## Degree of spin polarisation near the Fermi level, Fermi velocity, volume per atom and maximum atomic spin moment across a set of crystals of space group Pmmm

These 7 crystals of space group Pmmm are listed with their degree of spin polarisation near the Fermi level, Fermi velocity, volume per atom and maximum atomic spin moment, which we calculated with LDA in VASP 6.6.1.

| crystal | degree of spin polarisation (%) | mean Fermi velocity (×10⁵ m/s) | volume per atom (Å³) | max. spin moment of an atom (μB) |
|---|---|---|---|---|
| Ni3Au | 72.30 | 2.01 | 11.78 | 0.542 |
| Fe2CoNi | 35.77 | 2.02 | 10.02 | 1.697 |
| Ni3Pd | 74.65 | 2.16 | 11.20 | 0.663 |
| Mn2FeCo | 16.23 | 2.18 | 10.37 | 2.085 |
| Ni3Pt | 59.64 | 2.22 | 11.40 | 0.633 |
| Co2NiPt | 64.23 | 2.79 | 11.41 | 1.618 |
| TaAlCoRu | 14.34 | 2.90 | 13.36 | 0.278 |

A larger volume per atom usually comes with a smaller maximum atomic spin moment here, with some exceptions. Mn2FeCo breaks this: its volume per atom is larger than that of Fe2CoNi, 10.37 Å³ against 10.02 Å³, yet its maximum atomic spin moment is larger, 2.085 μB against 1.697 μB. TaAlCoRu has the largest volume per atom in the table, 13.36 Å³, while Fe2CoNi has the smallest, 10.02 Å³.